Results for crystals with the Heusler structure (mean nearest-neighbour distance, longitudinal speed of sound, elastic constant C11 and Grüneisen parameter)

What follows are calculated mean nearest-neighbour distance, longitudinal speed of sound, elastic constant C11 and Grüneisen parameter for 8 crystals with the Heusler structure. I did the calculations in UPET at the PET-OMAD-S level.

\begin{tabular}{lrrrr}
\hline
crystal & mean nearest-neighbour distance (Å) & longitudinal speed of sound (km/s) & C11 (GPa) & Grüneisen parameter at 300 K \\
\hline
VAlFe2 & 2.4421 & 7.506 & 394 & 1.7 \\
Ga2IrRu & 2.5976 & 5.052 & 331 & 2.3 \\
RuWGe2 & 2.6492 & 4.863 & 307 & 2.7 \\
Al2CoCu & 2.4973 & 6.132 & 179 & 2.1 \\
TiTaNb2 & 2.8185 & 4.063 & 170 & 1.6 \\
TiInCu2 & 2.6688 & 4.720 & 148 & 2.1 \\
ScInCu2 & 2.7350 & 4.643 & 132 & 2.0 \\
LiIn2Pd & 2.8210 & 3.694 & 89 & 2.1 \\
\hline
\end{tabular}

The longitudinal speed of sound ranges from 3.694 km/s for LiIn2Pd up to 7.506 km/s for VAlFe2. Mean nearest-neighbour distance and longitudinal speed of sound put these crystals in exactly opposite orders. Among the 3 crystals that contain indium, the mean longitudinal speed of sound is 4.352 km/s, compared with 5.523 km/s for the remaining ones.